# Crystals with the fcc structure: calculated density and lattice parameter a

The density and lattice parameter a of 11 crystals with the fcc structure are listed below. They were computed with VASP 6.6.1, using r2SCAN.

```
crystal  density (g/cm³)  a (Å)
K                    0.9   6.75
Cs                   1.8   7.90
Mg                   1.8   4.48
Ba                   3.4   6.46
Ti                   4.6   4.12
As                   6.5   4.25
Gd                   7.4   5.20
Bi                  11.1   5.00
Hf                  13.3   4.47
Ta                  16.1   4.21
Au                  18.6   4.12
```

The lattice parameter a is almost equal for As (4.25 Å) and Ta (4.21 Å). The density, however, is 6.5 g/cm³ for As and 16.1 g/cm³ for Ta. As a tendency, the density is lower in crystals whose lattice parameter a is larger. This does not hold for every pair. Compare Hf with Ti. The lattice parameter a is larger for Hf (4.47 Å) than for Ti (4.12 Å). Still, the density of Hf is higher, at 13.3 g/cm³ against 4.6 g/cm³. The tendency also fails for Gd and Mg. Of the two, Gd has the larger lattice parameter a, 5.20 Å against 4.48 Å. Even so, its density of 7.4 g/cm³ is higher than the value of 1.8 g/cm³ for Mg.